Below are 13 point defects in crystals that contain oxygen. Their maximum atomic spin moment and maximum gap near the Fermi level come from calculations with LDA in CP2K. The structures used here come from an earlier relaxation with PBE.

```
crystal,crystal structure,defect,max. spin moment of an atom (μB),max. gap near the Fermi level (eV)
LaYAl2O6,R32,"Ti-doped, cell of 40 atoms",1.04,2.50
Mg4SiGeO8,Ima2,"Cu-doped, cell of 28 atoms",0.60,1.48
ZrO2,P2_1/c,12.5% N,0.71,2.53
MgZnO2,R-3m,"N-doped, cell of 32 atoms",0.53,1.39
FeBO3,R-3c,"Mg-doped, cell of 40 atoms",4.02,0.53
ZnGeO3,R-3,"Ag-doped, cell of 40 atoms",0.40,0.84
FeBiSO2,P4mm,"Fe-on-Bi antisite, cell of 30 atoms",3.97,0.32
ZrGeSn2O8,I-4,"Sn vacancy (4-fold site), cell of 23 atoms",0.72,1.39
In2O3,Ia-3,"Zn-doped, cell of 40 atoms",0.11,0.64
MgZn2CdO4,Pm,"Ag-doped, cell of 32 atoms",0.28,0.23
SiO2,C2,"B-doped, cell of 24 atoms",0.25,6.40
AlGaO3,R-3,7.14% Zn,0.13,3.23
PbTiO3,P4mm,"In-doped, cell of 30 atoms",0.66,0.98
```

The maximum atomic spin moment is largest for Mg-doped FeBO3, at 4.02 μB. It is smallest for Zn-doped In2O3, at 0.11 μB. We see no clear link between the maximum atomic spin moment and the maximum gap near the Fermi level here.